The table lists the effective hole mass, effective electron mass and mean nearest-neighbour distance of 10 crystals that contain indium, calculated with MS2 in VASP 6.6.1.

<table>
<tr><th>crystal</th><th>structure</th><th>hole mass (mₑ)</th><th>electron mass (mₑ)</th><th>mean nearest-neighbour distance (Å)</th></tr>
<tr><td>ScAl2In2N5</td><td>R3m</td><td>0.78</td><td>0.197</td><td>1.993</td></tr>
<tr><td>Y2GaInN4</td><td>I-4m2</td><td>0.85</td><td>0.216</td><td>2.177</td></tr>
<tr><td>Sc3AlInN5</td><td>Cm</td><td>0.60</td><td>0.496</td><td>2.173</td></tr>
<tr><td>Sc2InN3</td><td>P-3m1</td><td>0.41</td><td>0.523</td><td>2.263</td></tr>
<tr><td>YAlInN3</td><td>C2/m</td><td>0.63</td><td>0.170</td><td>2.133</td></tr>
<tr><td>Sc3AlInN5</td><td>R3m</td><td>0.61</td><td>0.482</td><td>2.208</td></tr>
<tr><td>ScAl2In3N6</td><td>P31m</td><td>0.53</td><td>0.182</td><td>1.985</td></tr>
<tr><td>InAlN2</td><td>R3m</td><td>0.35</td><td>0.131</td><td>1.947</td></tr>
<tr><td>AlInP2</td><td>P-4m2</td><td>0.31</td><td>0.306</td><td>2.422</td></tr>
<tr><td>ScInN2</td><td>R3m</td><td>0.90</td><td>0.180</td><td>2.122</td></tr>
</table>

At 2.422 Å, the mean nearest-neighbour distance of AlInP2 is the largest in the set. The mean nearest-neighbour distance of InAlN2, 1.947 Å, is the smallest. The effective electron mass mostly increases along with the mean nearest-neighbour distance, with some exceptions. YAlInN3 is an exception to this: its mean nearest-neighbour distance is larger than that of ScAl2In2N5 (2.133 Å against 1.993 Å), yet its effective electron mass is smaller (0.170 mₑ against 0.197 mₑ). AlInP2 and Sc3AlInN5 (Cm) also run against the tendency. The mean nearest-neighbour distance of AlInP2 is larger, at 2.422 Å compared with 2.173 Å, but its effective electron mass, 0.306 mₑ, is smaller than that of Sc3AlInN5 (Cm) (0.496 mₑ).